The table lists the calculated mean nearest-neighbour distance and surface energy of 16 films with (110) faces, obtained with PET-OMat-S in UPET.

| crystal | crystal structure | film | mean nearest-neighbour distance (Å) | surface energy (J/m²) |
|---|---|---|---|---|
| YSb(110) | rock salt | 6.5 Å | 3.05 | 1.06 |
| Co2Ni(110) | I4/mmm | 6.9 Å | 2.41 | 2.53 |
| Ni(110) | fcc | 9.9 Å | 2.41 | 2.45 |
| MnPtSb(110) | half-Heusler | 11.0 Å | 2.64 | 0.99 |
| AlN(110) | rock salt | 17.2 Å | 1.99 | 3.12 |
| Ta5As4(110) | I4/m | 6.9 Å | 2.64 | 0.88 |
| CoNiPt(110) | I4mm | 5.6 Å | 2.47 | 2.22 |
| LiPb(110) | CsCl type | 17.6 Å | 3.07 | 0.42 |
| ZnCdSb4(110) | F222 | 9.2 Å | 2.77 | 0.35 |
| TaCrO4(110) | I4_1md | 4.7 Å | 1.90 | 1.11 |
| CoNi2Cu(110) | P4mm | 7.1 Å | 2.43 | 2.26 |
| YInAg(110) | I4mm | 12.4 Å | 3.00 | 0.67 |
| PbS(110) | rock salt | 10.6 Å | 2.88 | 0.47 |
| NbCoSn(110) | half-Heusler | 10.4 Å | 2.51 | 1.91 |
| AlSb(110) | zinc blende | 10.9 Å | 2.68 | 0.55 |
| GaP(110) | zinc blende | 3.9 Å | 2.31 | 0.58 |

The mean nearest-neighbour distance ranges from 1.90 Å for TaCrO4(110) to 3.07 Å for LiPb(110). As a tendency, a smaller mean nearest-neighbour distance is found together with a higher surface energy. One exception is NbCoSn(110), whose surface energy (1.91 J/m²) is higher than that of GaP(110) (0.58 J/m²) while its mean nearest-neighbour distance (2.51 Å) is larger than that of GaP(110) (2.31 Å).